Calculated mean nearest-neighbour distance and surface energy for films that contain indium

In this exercise we look at 18 films that contain indium. Their mean nearest-neighbour distance and surface energy were calculated with SevenNet-l3i5+D3(BJ), using SevenNet, and are listed in the table.

| crystal | crystal structure | film | mean nearest-neighbour distance (Å) | surface energy (J/m²) |
|---|---|---|---|---|
| InCuO2(11-20) | P6_3/mmc | 5.0 Å | 1.8991 | 1.05 |
| ScZnInO4(11-20) | R3m | 8.6 Å | 2.0045 | 1.26 |
| GaInO3(0001) | R-3 | 4.7 Å | 2.0129 | 1.41 |
| ScInCdO4(11-20) | R3m | 3.4 Å | 2.0615 | 1.01 |
| ScInO3(0001) | R-3 | 9.7 Å | 2.0731 | 1.34 |
| In2O3(0001) | R-3c | 9.7 Å | 2.0966 | 1.30 |
| CuInS2(110) | I-42d | 9.9 Å | 2.3059 | 0.65 |
| GaInS3(11-20) | R3c | 9.5 Å | 2.3261 | 0.51 |
| GaInAsP(100) | Pmn2_1 | 4.1 Å | 2.4061 | 0.70 |
| AlIn2AsP2(010) | Cm | 10.3 Å | 2.4365 | 0.84 |
| InCuSe2(110) | I-42d | 4.2 Å | 2.4387 | 0.47 |
| Ga3InAs4(010) | Cm | 6.1 Å | 2.4673 | 0.71 |
| In2S3(10-11) | R-3c | 8.2 Å | 2.5531 | 0.23 |
| In2AsP(11-20) | R3m | 6.4 Å | 2.5799 | 0.72 |
| AlIn2SbAs2(100) | Imm2 | 8.5 Å | 2.5983 | 0.63 |
| InAs(110) | zinc blende | 10.8 Å | 2.6419 | 0.64 |
| In3SbAs2(11-20) | P3m1 | 8.8 Å | 2.6893 | 0.52 |
| InSb(10-10) | wurtzite | 11.8 Å | 2.8257 | 0.44 |

On the whole, the mean nearest-neighbour distance is smaller where the surface energy is higher. Compare In2AsP(11-20) with GaInS3(11-20). The surface energy of In2AsP(11-20) is higher (0.72 J/m² against 0.51 J/m²), while its mean nearest-neighbour distance is larger (2.5799 Å against 2.3261 Å). The 6 crystals that contain oxygen have a mean surface energy of 1.23 J/m². For the others, the mean is 0.59 J/m². Of all the crystals listed, GaInO3(0001) has the highest surface energy (1.41 J/m²) and In2S3(10-11) the lowest (0.23 J/m²).